# Fermi velocities in crystals that contain zinc

This entry lists 9 crystals that contain zinc together with their Fermi velocities, which I obtained from PBEsol calculations in Quantum ESPRESSO 7.5. The geometries come from an earlier relaxation with PBE. Mean atomic masses follow from the formulas and are given here only for comparison.

| crystal | structure | mean atomic mass (u) | mean Fermi velocity (×10⁵ m/s) |
|---|---|---|---|
| Li2Zn | R3m | 26.42 | 8.7 |
| ZnCuO2 | P-6m2 | 40.23 | 2.9 |
| ZnSnO2 | P-6m2 | 54.02 | 5.2 |
| MgZn | CsCl type | 44.84 | 13.0 |
| MgZn | WC type | 44.84 | 11.1 |
| ZnAu | CsCl type | 131.18 | 14.8 |
| Zn2CoAg | P4/mmm | 74.39 | 4.8 |
| ZnGeAs2 | R3m | 71.96 | 4.5 |
| ZnNiCu2 | P4/mmm | 62.79 | 6.2 |

In this set the Fermi velocity does not follow the mean atomic mass in any clear way. The highest Fermi velocity here belongs to ZnAu, at 14.8 ×10⁵ m/s. At the other end is ZnCuO2, with 2.9 ×10⁵ m/s.